Crystals that contain aluminium: calculated density and volume per atom

Calculations with SevenNet-l3i5 in SevenNet supplied the density and volume per atom shown here for 16 crystals that contain aluminium. Only the formula is needed for the mean atomic mass, so it is not a result of the calculations. Calculations like these say nothing about whether all the crystals can be made. Some of them exist only on paper.

| crystal | structure | density (g/cm³) | volume per atom (Å³) | mean atomic mass (u) |
|---|---|---|---|---|
| Al3GaTeSeS2 | P1 | 3.268 | 26.8 | 53 |
| AlGaIn2S6 | P-6m2 | 4.003 | 21.5 | 52 |
| Al2GaBAs4 | Cm | 4.273 | 21.1 | 54 |
| Nb12Al3In | Pmmm | 7.548 | 18.0 | 82 |
| TiAl2Ag | P3m1 | 5.106 | 17.1 | 52 |
| Al12W | Im-3 | 3.855 | 16.8 | 39 |
| Al6CoCu4Ir | P2/m | 6.690 | 13.8 | 56 |
| AlGaCoPd | P4mm | 8.116 | 13.4 | 66 |
| CaLiAlF6 | P-31m | 2.589 | 13.4 | 21 |
| YAlGaN3 | P2_1 | 4.789 | 13.2 | 38 |
| Zr2Al3C4 | P6_3/mmc | 4.728 | 12.2 | 35 |
| Zn3Al2GaIn3O12 | Cm | 5.734 | 11.8 | 41 |
| ScAlMgO4 | Imma | 3.453 | 11.0 | 23 |
| Al3GaO6 | Cm | 4.086 | 10.0 | 25 |
| LiAlO2 | P6_3/mmc | 2.750 | 10.0 | 16 |
| Al2CoO4 | spinel | 4.294 | 9.8 | 25 |

Among all entries, Al3GaTeSeS2 shows the largest volume per atom (26.8 Å³) and Al2CoO4 the smallest (9.8 Å³). Sorting by volume per atom shows a tendency: the larger the volume per atom, the higher the mean atomic mass, with some departures. AlGaIn2S6 and AlGaCoPd run against this tendency: AlGaIn2S6 has the larger volume per atom of the two (21.5 Å³ against 13.4 Å³), yet its mean atomic mass is lower (52 u against 66 u). Splitting the table, the 5 crystals that contain oxygen average 10.5 Å³ in volume per atom, while the others average 17.0 Å³. AlGaCoPd and YAlGaN3 have nearly the same volume per atom (13.4 Å³ and 13.2 Å³) but clearly different mean atomic mass: 66 u against 38 u.